# Table of density, volume per atom and density of states near the Fermi level for crystals of space group Pmm2 that contain silicon

Calculated here with PBE in GPAW 26.7.0: density, volume per atom and density of states near the Fermi level of 9 crystals of space group Pmm2 that contain silicon, one row per crystal. The mean atomic mass is not a calculated result but follows directly from the formula.

| crystal | mean atomic mass (u) | density (g/cm³) | volume per atom (Å³) | DOS within 0.2 eV of the Fermi level (states/eV per atom) |
|---|---|---|---|---|
| Ta3VSi4 | 88 | 9.487 | 15.4 | 0.420 |
| HfTa2NbSi4 | 93 | 9.361 | 16.5 | 0.464 |
| ZrTaSiGe | 93 | 8.819 | 17.6 | 0.433 |
| TiTaSi2 | 71 | 7.705 | 15.4 | 0.570 |
| Ti2TaMoSi4 | 61 | 6.639 | 15.2 | 0.439 |
| Ti2NbMoSi4 | 50 | 5.448 | 15.1 | 0.527 |
| Ti2VMoSi4 | 44 | 5.087 | 14.5 | 0.599 |
| ZrTi3Si4 | 43 | 4.565 | 15.8 | 0.475 |
| ZnSiSbP | 62 | 4.351 | 23.5 | 0.158 |

Range of density: from 4.351 g/cm³ for ZnSiSbP up to 9.487 g/cm³ for Ta3VSi4. On the whole, density and mean atomic mass rise together. Where the density is higher, the mean atomic mass is mostly higher too.

An exception is Ti2NbMoSi4 against ZnSiSbP. Its density is higher (5.448 g/cm³ against 4.351 g/cm³), yet its mean atomic mass is lower (50 u against 62 u). Volume per atom explains it. At 23.5 Å³ for ZnSiSbP against 15.1 Å³ for Ti2NbMoSi4, the extra room outweighs the heavier atoms of ZnSiSbP, leaving it less dense. Among the 5 crystals that contain tantalum, the mean density comes to 8.402 g/cm³, while the others have a mean of 4.863 g/cm³.